# Calculated density, elastic constant C12 and mean nearest-neighbour distance of crystals of two elements

Calculations with the unnamed code at the PBEsol+SOC level furnish the density, elastic constant C12 and mean nearest-neighbour distance of the 6 crystals of two elements collected in the following table. Unlike the other columns, the mean atomic mass is fixed by the formula alone and was not calculated.

```json
[
  {"crystal": "Mg3As2 (P-3m1)", "density (g/cm³)": 3.5, "C12 (GPa)": 48.0, "mean nearest-neighbour distance (Å)": 2.664, "mean atomic mass (u)": 45},
  {"crystal": "Mg3Sb2 (P-3m1)", "density (g/cm³)": 4.1, "C12 (GPa)": 40.7, "mean nearest-neighbour distance (Å)": 2.873, "mean atomic mass (u)": 63},
  {"crystal": "Mg3Bi2 (P-3m1)", "density (g/cm³)": 5.9, "C12 (GPa)": 35.9, "mean nearest-neighbour distance (Å)": 2.962, "mean atomic mass (u)": 98},
  {"crystal": "Cu2O (Pn-3m)", "density (g/cm³)": 6.3, "C12 (GPa)": 125.5, "mean nearest-neighbour distance (Å)": 1.829, "mean atomic mass (u)": 48},
  {"crystal": "In2O (Pn-3m)", "density (g/cm³)": 6.4, "C12 (GPa)": 48.8, "mean nearest-neighbour distance (Å)": 2.175, "mean atomic mass (u)": 82},
  {"crystal": "Ag2O (Pn-3m)", "density (g/cm³)": 7.4, "C12 (GPa)": 87.3, "mean nearest-neighbour distance (Å)": 2.037, "mean atomic mass (u)": 77}
]
```

No crystal in the table exceeds Cu2O in elastic constant C12 (125.5 GPa), and none falls below Mg3Bi2 (35.9 GPa). The order by elastic constant C12 is the exact reverse of the order by mean nearest-neighbour distance in this table. In the series Mg3As2 48.0 GPa, Mg3Sb2 40.7 GPa, Mg3Bi2 35.9 GPa, only one element changes, moving down a group of the periodic table, and the elastic constant C12 falls at each step.